# Band gap, formation energy and lattice parameter a in a set of crystals of space group I4mm

Below you'll find band gap, formation energy and lattice parameter a of 6 crystals of space group I4mm, as calculated with SOGGA in VASP.

```
crystal      band gap (eV)  formation energy (eV/atom)   a (Å)
Ba2Ca2BiSbS           0.38                     -1.3365  5.1932
Ba2Ca2BiAsS           0.33                     -1.2950  5.1345
Ba2Ca2BiPS            0.26                     -1.2381  5.1068
Zr4Ti4Ag3Hg           0.00                     -0.1014  4.9033
Zr4Ti4CdAg3           0.00                     -0.0711  4.8890
Zr4Ti4Ag3Au           0.00                     -0.1516  4.8881
```

With only one element changing down its group, Ba2Ca2BiPS 0.26 eV, Ba2Ca2BiAsS 0.33 eV, Ba2Ca2BiSbS 0.38 eV, the band gap rises each time. In general, a larger lattice parameter a comes with a larger band gap in this table. If you take the 3 crystals that contain sulfur, their band gap averages 0.32 eV, while the rest come to 0.00 eV.